Computed outward shift of the neighbours and maximum shift of a host atom for a set of carbon vacancies

This table collects the outward shift of the neighbours and maximum shift of a host atom of 15 carbon vacancies. The values come from PBEsol calculations carried out in Quantum ESPRESSO.

```
crystal   crystal structure                                               defect  mean outward shift of neighbours (Å)  max. shift of a host atom (Å)
Ti3WC4                 R-3m   C vacancy (next to 3 Ti and 3 W), cell of 31 atoms                                  0.06                          0.062
SiC                wurtzite                          C vacancy, cell of 47 atoms                                 -0.04                          0.065
Nb3WC4                Pm-3m           C vacancy (next to 6 Nb), cell of 31 atoms                                  0.07                          0.073
ZrHf2CN2               Imm2                          C vacancy, cell of 29 atoms                                  0.08                          0.091
Ti2CN                  Amm2            C vacancy (site 2 of 3), cell of 23 atoms                                  0.08                          0.094
TiTaNbC3               Imm2            C vacancy (site 2 of 3), cell of 29 atoms                                  0.09                          0.100
Zr2Hf2C3                R3m            C vacancy (site 3 of 3), cell of 27 atoms                                  0.07                          0.107
ZrNbC2                 R-3m                          C vacancy, cell of 27 atoms                                  0.09                          0.114
ZrTa4C5                I4/m  C vacancy (next to 4 Ta and 2 Zr), cell of 29 atoms                                  0.07                          0.123
Si3Ge2C               I-4m2                          C vacancy, cell of 29 atoms                                 -0.03                          0.229
Si3C                  P-4m2                          C vacancy, cell of 31 atoms                                 -0.16                          0.295
Si5C                  I-4m2                          C vacancy, cell of 29 atoms                                  0.08                          0.334
Si7C                  P-4m2                          C vacancy, cell of 31 atoms                                  0.00                          0.359
Ga2CO                  P3m1                          C vacancy, cell of 35 atoms                                  0.09                          0.407
Si5Ge3C2                R3m            C vacancy (site 2 of 2), cell of 29 atoms                                 -0.21                          1.386
```

Of all entries, the C vacancy in Si5Ge3C2 has the largest maximum shift of a host atom, at 1.386 Å. The C vacancy in Ti3WC4 has the smallest, at 0.062 Å. No clear relation between outward shift of the neighbours and maximum shift of a host atom is apparent in this table. Dividing the table by whether the crystals contain silicon gives 6 crystals with a mean maximum shift of a host atom of 0.445 Å and a remainder with a mean of 0.130 Å.